### Calculated formation energy, mean nearest-neighbour distance and effective electron mass for crystals of four elements

The data cover 19 crystals of four elements. For each one the table gives the formation energy, mean nearest-neighbour distance and effective electron mass. We calculated them with r2SCAN, using VASP.

```
crystal      structure  formation energy (eV/atom)  mean nearest-neighbour distance (Å)  electron mass (mₑ)
TaNb2VO10         Amm2                     -2.7759                                1.811               1.236
HfSi2CO8            P3                     -2.5228                                1.540               0.662
SrZrAl2O6       P4/mmm                     -3.2848                                1.979               0.645
La2ScGaO6        Fm-3m                     -3.3474                                2.119               0.644
ScAu2BiO4        P-3m1                     -1.5405                                2.089               0.515
BaCaHf2O6       P4/mmm                     -3.6725                                2.213               0.495
Li3AlGa2O6       P-31m                     -2.4093                                1.995               0.478
NbCu3S2O2         Cmm2                     -0.9284                                2.104               0.464
Mg6ZnCdS8          P-1                     -1.4180                                2.588               0.350
Hf2InAgO6        I-42m                     -2.6551                                2.136               0.316
Na4Mg2SeS3          P1                     -1.3203                                2.637               0.305
In6TeSe2S12       I4/m                     -0.4665                                2.514               0.303
Zn4AlGaO7     P6_3/mmc                     -2.0462                                1.937               0.279
SiGeSn2O8         P2_1                     -2.0635                                1.871               0.267
SrSn2PbO6        Fm-3m                     -2.0323                                2.206               0.248
Cd2SnPb2S5         R3m                     -0.6195                                2.848               0.224
Al5As2P2N          R3m                     -0.6273                                2.247               0.199
Zn2GaAgS4         Aem2                     -0.7787                                2.317               0.185
AlGa4In3As8         Pm                     -0.4185                                2.495               0.039
```

As a rule of thumb, a larger effective electron mass comes with a lower formation energy in this table. Some crystals do not follow it. One exception is NbCu3S2O2. It has a larger effective electron mass than SiGeSn2O8 (0.464 mₑ against 0.267 mₑ), but its formation energy is higher (-0.9284 eV/atom against -2.0635 eV/atom). The largest effective electron mass belongs to TaNb2VO10 (1.236 mₑ). The smallest effective electron mass belongs to AlGa4In3As8 (0.039 mₑ).